## Crystals of space group P-3m1: elastic constant C13 and elastic constant C33

Here we have 17 crystals of space group P-3m1, and for each one the table lists the elastic constant C13 and elastic constant C33, which we calculated with r2SCAN in the unnamed code.

```
crystal     C13 (GPa)  C33 (GPa)
Ga3Ag2           61.5      82.91
Zr2HfCN2        145.9     440.74
TiNbN2          143.1     660.73
Nb4Al2CN        130.3     336.44
Sr3Zr2RuO9      127.7     259.73
Y2S3             59.0      81.68
InAuPd2         126.3     251.37
ZrTaC2          156.0     533.09
BaCd2Sb2         23.4      66.36
BaCd2As2         28.5      87.25
Cs2PdC2          10.1     205.73
BaCd2P2          31.7      99.66
SiGe5            28.1     171.52
ZrHf2C2N        120.7     496.75
ScAlAg2O4        79.9     428.51
Ta2NbC3         203.7     577.81
MgCdSe2          39.2     136.05
```

So elastic constant C33 and elastic constant C13 tend to rise together, and a higher elastic constant C33 generally means a higher elastic constant C13. Not every crystal fits, though. Cs2PdC2 has an elastic constant C33 of 205.73 GPa against 81.68 GPa for Y2S3, but its elastic constant C13, at 10.1 GPa, is lower than the 59.0 GPa of Y2S3. There is another exception in SiGe5 and Ga3Ag2. Of the two, SiGe5 has the higher elastic constant C33, 171.52 GPa against 82.91 GPa, yet its elastic constant C13 is lower than that of Ga3Ag2: 28.1 GPa compared with 61.5 GPa.